8 crystals that contain gold, each with its Fermi velocity and density of states near the Fermi level. The numbers come from my rSCAN calculations in VASP 6.6.1. I relaxed all crystal structures with PBEsol before these calculations.

| crystal | structure | mean Fermi velocity (×10⁵ m/s) | DOS within 0.2 eV of the Fermi level (states/eV per atom) |
|---|---|---|---|
| InAu | P4/mmm | 13.835 | 0.25 |
| AuSn | NiAs type | 12.029 | 0.30 |
| Li2AuGe | F-43m | 10.084 | 0.25 |
| InAu | R-3m | 13.532 | 0.33 |
| InAu2Pd | P4/mmm | 7.710 | 0.39 |
| Ag2AuSn | F-43m | 11.025 | 0.22 |
| AgAu | NiAs type | 8.780 | 0.26 |
| In2Au | antifluorite | 12.089 | 0.33 |

The density of states near the Fermi level is highest for InAu2Pd, with 0.39 states/eV per atom, and lowest for Ag2AuSn, with 0.22 states/eV per atom. The density of states near the Fermi level does not track the Fermi velocity here, as far as I can see. Crystals that contain indium (4 of them) show a mean density of states near the Fermi level of 0.33 states/eV per atom. The others show 0.26 states/eV per atom.